Computed energy above the bulk and density of states near the Fermi level for sheets that contain platinum

Calculated values of energy above the bulk and density of states near the Fermi level for 7 sheets that contain platinum are collected in the table. All calculations used PBE+D3(BJ) and were run in the unnamed plane-wave code.

```
crystal             form  energy above the bulk (J/m²)  DOS within 0.2 eV of the Fermi level (states/eV per atom)
CdPtSb3         2 layers                          0.90                                                       0.51
TiPtTe2Se2      2 layers                          0.62                                                       0.39
PtTeSe          4 layers                          0.93                                                       0.31
Pt2TeSe3        3 layers                          0.81                                                       0.27
Pt3Te2Se4   single layer                          0.83                                                       0.27
HfPtTe2Se2  single layer                          0.53                                                       0.25
TiPtTeSe3       2 layers                          0.52                                                       0.24
```

The energy above the bulk ranges from 0.52 J/m² for TiPtTeSe3 to 0.93 J/m² for PtTeSe. Ordered by density of states near the Fermi level, the crystals fall roughly into the same order of energy above the bulk. One departure from this trend concerns TiPtTe2Se2 and Pt3Te2Se4. Although the density of states near the Fermi level of TiPtTe2Se2 is higher (0.39 states/eV per atom versus 0.27 states/eV per atom), its energy above the bulk is lower (0.62 J/m² versus 0.83 J/m²).